The Poisson's ratio, Debye temperature and mean nearest-neighbour distance of crystals that contain beryllium

The table below lists the calculated Poisson's ratio, Debye temperature and mean nearest-neighbour distance of 8 crystals that contain beryllium. All values were obtained with PET-OMAD-S in UPET.

```
crystal      structure  Poisson's ratio  elastic Debye temperature (K)  mean nearest-neighbour distance (Å)
BeCd4Te3Se2       Imm2           0.3427                            186                               2.6258
BeCd4Te3Se2         Cm           0.3380                            187                               2.5512
ZnBe2Cu3         P-3m1           0.3234                            416                               2.3313
Be4CdS5            R3m           0.2661                            494                               2.1235
NaBe2Ge2        P4/nmm           0.2586                            413                               2.4527
TiBeSi        P6_3/mmc           0.2369                            656                               2.3096
Be4Te3S          P-43m           0.2300                            363                               2.2660
MgBe7            P-6m2           0.1742                            993                               2.2735
```

As a rule, though not without exceptions, the Poisson's ratio falls as the Debye temperature rises. The tendency does not hold everywhere. For Be4CdS5, the Debye temperature is 494 K, above the 363 K of Be4Te3S, but the Poisson's ratio of Be4CdS5, 0.2661, is higher than that of Be4Te3S, 0.2300. Averaged over the 3 crystals that contain tellurium, the Debye temperature is 245 K. For the remainder, the average is 594 K.